### Crystals of space group P-3m1: bulk modulus and longitudinal speed of sound

Calculated values of bulk modulus and longitudinal speed of sound for 20 crystals of space group P-3m1 follow. Method: PET-OMAD-S, program: UPET.

```
crystal    bulk modulus (GPa)  longitudinal speed of sound (km/s)
YSc5N6                    195                                 9.2
ZrTiVN3                   263                                 8.2
Zr2VN3                    247                                 7.6
TaMoC2                    320                                 7.1
ScGaInN3                  189                                 6.9
Y2O3                      147                                 6.1
ZrCu2N2                   178                                 6.1
Ru3Si2                    218                                 6.0
SrAl2Si2                   58                                 5.9
Al3Cu                      87                                 5.5
Al2InNi3                  142                                 5.4
Sc3NiPt2                  128                                 4.4
Ca2MgTe3                   43                                 4.1
Y3Ag2Ir                    92                                 4.0
MgPb2SeS2                  58                                 3.8
CdPb2SeS2                  59                                 3.4
Y3In2Ag                    61                                 3.4
GePb2Se3                   52                                 3.3
MgTl2C2                    62                                 3.0
Ba3ZnCd2                   23                                 2.7
```

- Where the bulk modulus is higher, the longitudinal speed of sound is usually higher too.
- The trend breaks for MgTl2C2 and Ca2MgTe3. Although the bulk modulus of MgTl2C2 is higher, at 62 GPa against 43 GPa, its longitudinal speed of sound of 3.0 km/s is lower than the 4.1 km/s of Ca2MgTe3.
- The longitudinal speed of sound ranges from 2.7 km/s for Ba3ZnCd2 to 9.2 km/s for YSc5N6.
- Mean longitudinal speed of sound: 7.6 km/s for the 5 entries that contain nitrogen, 4.5 km/s for the rest.

The calculations leave open whether all of these crystals can be made. A few exist only on paper.